Calculated formation energy and minimum direct gap of crystals that contain magnesium

The entries of the following table give the formation energy and minimum direct gap of 15 crystals that contain magnesium, as computed with PBE in ABINIT 10.8.3. The column for the mean atomic mass requires no calculation, as its values are determined by the chemical formula alone.

| crystal | structure | mean atomic mass (u) | formation energy (eV/atom) | minimum direct gap (eV) |
|---|---|---|---|---|
| LiMgN | half-Heusler | 15.1 | -0.65 | 2.29 |
| MgZnTe2 | P-4m2 | 86.2 | -0.66 | 1.48 |
| Mg2Te3C2O3 | C2 | 50.3 | -0.73 | 1.22 |
| MgGeSeS | R3m | 52.0 | -0.73 | 1.16 |
| MgPbSe2 | P3m1 | 97.4 | -0.79 | 1.72 |
| MgSnSeS | R3m | 63.5 | -0.82 | 0.69 |
| Mg2ZnCd3Se5S | P3m1 | 73.2 | -0.83 | 0.90 |
| MgZnSeS | R3m | 50.2 | -0.87 | 0.96 |
| MgCdSeS | R3m | 61.9 | -0.89 | 1.12 |
| MgSiN2 | R-3m | 20.1 | -0.90 | 5.00 |
| MgZn4S5 | I-4m2 | 44.6 | -0.93 | 2.19 |
| Mg6Se5S | P3m1 | 47.7 | -1.28 | 2.64 |
| Mg3Se2S | P3m1 | 43.8 | -1.31 | 2.58 |
| Mg3ZnO4 | Pm-3m | 25.3 | -2.33 | 3.22 |
| MgHfO3 | R3c | 50.2 | -3.14 | 5.21 |

At 5.21 eV, the minimum direct gap of MgHfO3 is largest among these crystals, and at 0.69 eV, that of MgSnSeS is smallest. The mean atomic mass and the minimum direct gap broadly move in opposite directions. Where the mean atomic mass is higher, the minimum direct gap is usually smaller. The trend does not hold for every pair. For MgPbSe2 the mean atomic mass is 97.4 u, higher than the 50.2 u of MgZnSeS, but the minimum direct gap of MgPbSe2 is 1.72 eV, which is larger than the 0.96 eV found for MgZnSeS. A further exception is found in MgHfO3 and LiMgN. With 50.2 u, MgHfO3 has a higher mean atomic mass than LiMgN, which has 15.1 u, but the minimum direct gap of MgHfO3, 5.21 eV, is larger than the 2.29 eV of LiMgN. The mean atomic mass is nearly identical for Mg2Te3C2O3 and MgHfO3, at 50.3 u and 50.2 u, but their minimum direct gap differs markedly, being 1.22 eV and 5.21 eV respectively. Whether all of these crystals can be made is not something calculations of this kind can show, and some exist only on paper.